## The lattice parameter a and Fermi velocity of crystals of space group P-6m2 from calculation

This table holds calculated lattice parameter a and Fermi velocity for 11 crystals of space group P-6m2. The calculations used AM05 and were run in Quantum ESPRESSO 7.5.

<table>
<tr><th>crystal</th><th>a (Å)</th><th>mean Fermi velocity (×10⁵ m/s)</th></tr>
<tr><td>HfMoN2</td><td>2.925</td><td>2.4</td></tr>
<tr><td>NbVN2</td><td>2.832</td><td>2.4</td></tr>
<tr><td>TiNbN2</td><td>2.904</td><td>2.5</td></tr>
<tr><td>NbRuN2</td><td>2.915</td><td>2.6</td></tr>
<tr><td>TiAl2Ag</td><td>2.885</td><td>3.8</td></tr>
<tr><td>ZrVC2</td><td>3.672</td><td>4.1</td></tr>
<tr><td>NbVC2</td><td>3.574</td><td>4.5</td></tr>
<tr><td>Au2PdSn</td><td>4.124</td><td>6.9</td></tr>
<tr><td>Al2NiAg</td><td>2.838</td><td>7.1</td></tr>
<tr><td>AgAu2Sn</td><td>4.242</td><td>7.7</td></tr>
<tr><td>Al2CuAg</td><td>2.857</td><td>8.8</td></tr>
</table>

In this table, the lattice parameter a and the Fermi velocity show no clear relation. For TiNbN2 the Fermi velocity is 2.5 ×10⁵ m/s and for Al2CuAg it is 8.8 ×10⁵ m/s, a clear difference, even though their lattice parameter a values, 2.904 Å and 2.857 Å, are nearly the same.